We calculate the maximum atomic spin moment, degree of spin polarisation near the Fermi level and volume per atom of 9 crystals that contain palladium with r2SCAN+rVV10, using VASP, and collect the values in the table below.

| crystal | max. spin moment of an atom (μB) | degree of spin polarisation (%) | volume per atom (Å³) |
|---|---|---|---|
| FePd2Pt (Pmmm) | 3.40 | 49.2 | 14.385 |
| MnFePd2 (I-4m2) | 4.01 | 25.6 | 14.120 |
| FePd (CsCl type) | 3.32 | 72.9 | 13.912 |
| CoPd (CsCl type) | 2.19 | 77.4 | 13.586 |
| CoPd (WC type) | 2.11 | 72.8 | 12.987 |
| Fe3Pd (Cu3Au type) | 3.02 | 70.6 | 12.882 |
| Fe2CoPd (P3m1) | 3.03 | 54.9 | 12.633 |
| Co2Pd (I4/mmm) | 2.00 | 61.4 | 12.237 |
| Ni3Pd (R-3m) | 0.83 | 73.7 | 11.762 |

Ranking the crystals by volume per atom and by maximum atomic spin moment gives broadly similar orders, with a larger volume per atom usually meaning a larger maximum atomic spin moment. CoPd (CsCl type) departs from this tendency: its volume per atom is larger than that of Fe2CoPd (13.586 Å³ against 12.633 Å³), yet its maximum atomic spin moment is smaller (2.19 μB against 3.03 μB). Among the 5 crystals that contain iron, the mean volume per atom is 13.586 Å³, against 12.643 Å³ for all other entries. Of all entries, FePd2Pt reaches the largest volume per atom (14.385 Å³), while Ni3Pd shows the smallest (11.762 Å³).